**Results for crystals of two elements: mean nearest-neighbour distance, elastic constant C44 and Debye temperature**

Using SIESTA at the vdW-DF-C09 level, we calculated the mean nearest-neighbour distance, elastic constant C44 and Debye temperature of 10 crystals of two elements. The results are tabulated below.

| crystal | mean nearest-neighbour distance (Å) | C44 (GPa) | elastic Debye temperature (K) |
|---|---|---|---|
| BP (wurtzite) | 1.9724 | 129 | 1048.9 |
| Al2Ru (I4/mmm) | 2.5987 | 173 | 617.2 |
| IrO2 (Pa-3) | 1.9931 | 170 | 532.8 |
| AlP (wurtzite) | 2.3823 | 34 | 518.2 |
| CuO (rock salt) | 2.0933 | 50 | 436.2 |
| MgAg (CsCl type) | 2.8472 | 64 | 312.3 |
| SiSn (zinc blende) | 2.6183 | 44 | 307.1 |
| AgAu (P4/mmm) | 2.8738 | 57 | 201.1 |
| K2Se (antifluorite) | 3.2880 | 7 | 186.3 |
| LaAu (CsCl type) | 3.1894 | 26 | 144.4 |

In terms of elastic constant C44, the extremes are Al2Ru (173 GPa) and K2Se (7 GPa). The Debye temperature and the elastic constant C44 broadly move together: crystals with a higher Debye temperature mostly show a higher elastic constant C44. Compare AlP with AgAu: the former has the higher Debye temperature, at 518.2 K against 201.1 K, but its elastic constant C44 of 34 GPa is lower than the 57 GPa of AgAu.